The values in the table are computed ones: the change in volume per atom and distance to the site's neighbours of 8 point defects in crystals that contain germanium, from r2SCAN+D3(BJ) runs in GPAW 26.7.0.

<table>
<tr><th>crystal</th><th>crystal structure</th><th>defect</th><th>change in volume (%)</th><th>mean distance to neighbours (Å)</th></tr>
<tr><td>Si4GeC5</td><td>I-4m2</td><td>Al-doped, cell of 50 atoms</td><td>0.1</td><td>1.98</td></tr>
<tr><td>Si4GeC3</td><td>P-43m</td><td>25% Ga</td><td>2.8</td><td>2.15</td></tr>
<tr><td>GeO2</td><td>rutile</td><td>25% F</td><td>15.2</td><td>2.23</td></tr>
<tr><td>GeSeS</td><td>P3m1</td><td>Sb-doped, cell of 27 atoms</td><td>2.3</td><td>2.60</td></tr>
<tr><td>GeSnS4</td><td>P3m1</td><td>25% Cl</td><td>5.1</td><td>2.67</td></tr>
<tr><td>Ge</td><td>diamond</td><td>6.25% Li</td><td>-0.8</td><td>2.74</td></tr>
<tr><td>SiGeSn2</td><td>P3m1</td><td>25% In</td><td>-1.6</td><td>2.75</td></tr>
<tr><td>GeSnSe3S</td><td>P3m1</td><td>Bi-doped, cell of 24 atoms</td><td>4.3</td><td>2.85</td></tr>
</table>

For this set of crystals there is no obvious connection between the change in volume per atom and the distance to the site's neighbours. The 3 crystals that contain silicon have a mean change in volume per atom of 0.4 %, the others one of 5.2 %. Among these crystals, SiGeSn2 with 25% In has the smallest change in volume per atom, -1.6 %, while GeO2 with 25% F has the largest change in volume per atom, 15.2 %.